### Crystals that contain boron: calculated mean nearest-neighbour distance and density

For 12 crystals that contain boron, the mean nearest-neighbour distance and density were determined by calculation. The method was SevenNet-l3i5 and the code was SevenNet 0.13.0. The mean atomic mass requires no calculation, as it is fixed by the chemical formula.

```
crystal             mean nearest-neighbour distance (Å)  mean atomic mass (u)  density (g/cm³)
CrB (I4_1/amd)                                     1.97                 31.40              6.2
Fe3NiB4 (Imm2)                                     1.95                 33.68              7.0
AlB5N6 (P31m)                                      1.60                 13.76              3.4
Cd3Sn3B2C2 (P-6m2)                                 2.34                 73.90              6.7
TiBO3 (R-3c)                                       1.53                 21.33              3.7
BaCaRuBO6 (F-43m)                                  1.98                 38.53              5.8
Ni2B (I4/mcm)                                      2.13                 42.73              8.1
Ti12Si4BC (P-62m)                                  2.46                 39.42              4.5
W3MoB8 (P3m1)                                      1.94                 61.16             10.9
GaBP2 (P3m1)                                       2.07                 35.62              3.7
B3SbAs2 (P3m1)                                     2.10                 50.67              5.5
ScBN2 (P3m1)                                       1.69                 20.95              3.4
```

On the whole, the data show a positive tendency, with a higher mean atomic mass mostly found alongside a higher density. One exception is Fe3NiB4 relative to B3SbAs2. The density is 7.0 g/cm³ for Fe3NiB4 and 5.5 g/cm³ for B3SbAs2, but the mean atomic mass of Fe3NiB4, 33.68 u, is lower than the 50.67 u of B3SbAs2. The atoms of B3SbAs2 take up more room than those of Fe3NiB4 (15.186 Å³ against 8.021 Å³ per atom), and this accounts for its lower density in spite of their greater mass.